The maximum zone-centre phonon frequency without LO shift, minimum optical phonon frequency and density of 11 crystals that contain oxygen are given in the table below. None of these values is measured: each was calculated with SevenNet-l3i5+D3(BJ) in SevenNet.

```
crystal      structure  max. phonon at Γ, no LO shift (cm⁻¹)  min. optical phonon at Γ (cm⁻¹)  density (g/cm³)
Gd2TeO2         I4/mmm                                   486                             63.9            8.141
LaBiTe2O        P4/nmm                                   420                             17.0            7.277
Zn2GeSnO6           R3                                   679                            112.8            6.519
MgCdSn2O6           R3                                   615                            114.3            6.341
SnSiO4            Cmmm                                   822                            135.7            5.849
AlInCu2O4        P-3m1                                   763                             51.5            5.827
ScGa2InO6        P-3m1                                   644                             94.3            5.736
ScInCdO4           R3m                                   577                             56.2            5.713
Al2GaInO6           R3                                   690                            164.4            5.655
ZrSi3Sn2O12         P1                                  1065                             42.1            3.791
GaNO4              I-4                                   875                            160.0            3.674
```

Of the crystals in the table, Gd2TeO2 has the highest density (8.141 g/cm³) and GaNO4 has the lowest density (3.674 g/cm³). Broadly speaking, the maximum zone-centre phonon frequency without LO shift falls as the density rises, though there are some exceptions. Zn2GeSnO6 and ScInCdO4 are a case where the tendency fails, since Zn2GeSnO6 has the higher density (6.519 g/cm³ compared with 5.713 g/cm³) but a maximum zone-centre phonon frequency without LO shift that is higher (679 cm⁻¹ compared with 577 cm⁻¹). Another case that does not fit is SnSiO4 against ScGa2InO6. Although SnSiO4 has the higher density, at 5.849 g/cm³ rather than 5.736 g/cm³, its maximum zone-centre phonon frequency without LO shift of 822 cm⁻¹ is higher than the 644 cm⁻¹ calculated for ScGa2InO6. Averaged over the 3 crystals that contain gallium, the density is 5.022 g/cm³, compared with 6.182 g/cm³ for the rest.